Calculated refractive index and estimated Vickers hardness for crystals of four elements

Each of the 9 crystals of four elements in the table has its refractive index and estimated Vickers hardness listed, as calculated with PBEsol in VASP 6.6.1.

| crystal | structure | long-wavelength refractive index | estimated Vickers hardness (GPa) |
|---|---|---|---|
| Al2GaIn2P5 | Cm | 3.135 | 6.2 |
| Al2Ga3InP6 | P-4m2 | 3.165 | 7.0 |
| Al2GaAsP2 | Cm | 3.094 | 6.9 |
| AlGa2BN4 | P-42m | 2.345 | 21.2 |
| AlGaInP3 | Imm2 | 3.162 | 6.4 |
| AlGa2B3N6 | Cm | 2.294 | 20.9 |
| Al3GaAs2P2 | Pm | 3.103 | 6.6 |
| Si4GeSnN8 | Pm | 2.178 | 12.4 |
| AlGaB2N4 | Cm | 2.270 | 24.8 |

There is a tendency for the refractive index to be lower in crystals whose estimated Vickers hardness is higher. Al2Ga3InP6 and Al2GaIn2P5 go against this. The estimated Vickers hardness is 7.0 GPa for Al2Ga3InP6 and 6.2 GPa for Al2GaIn2P5, while the refractive index is 3.165 for Al2Ga3InP6 and 3.135 for Al2GaIn2P5, so Al2Ga3InP6 has the higher refractive index despite its higher estimated Vickers hardness. The estimated Vickers hardness ranges from 6.2 GPa for Al2GaIn2P5 up to 24.8 GPa for AlGaB2N4.